### Results for crystals of space group Pm that contain ruthenium: formation energy and lattice parameter b

This table collects calculated values of formation energy and lattice parameter b for 6 crystals of space group Pm that contain ruthenium. The calculations used PET-MAD-S 1.6 as implemented in UPET.

| crystal | formation energy (eV/atom) | b (Å) |
|---|---|---|
| Ti4Ru2C3N3 | -0.81 | 3.0874 |
| Al2RhRu | -0.99 | 4.2181 |
| Ti4NbRuC3N3 | -1.09 | 3.0705 |
| Ru3Mo3P2 | -0.17 | 2.9587 |
| ZrHfTiRuN4 | -1.39 | 3.2024 |
| AlAuRu3B7 | -0.04 | 2.9174 |

The lattice parameter b mostly falls as the formation energy rises. Ti4Ru2C3N3 and Ti4NbRuC3N3 form an exception. The formation energy of Ti4Ru2C3N3 (-0.81 eV/atom) is higher than that of Ti4NbRuC3N3 (-1.09 eV/atom). Even so, the lattice parameter b of Ti4Ru2C3N3 (3.0874 Å) is larger than that of Ti4NbRuC3N3 (3.0705 Å). The lattice parameter b is largest for Al2RhRu (4.2181 Å). It is smallest for AlAuRu3B7 (2.9174 Å).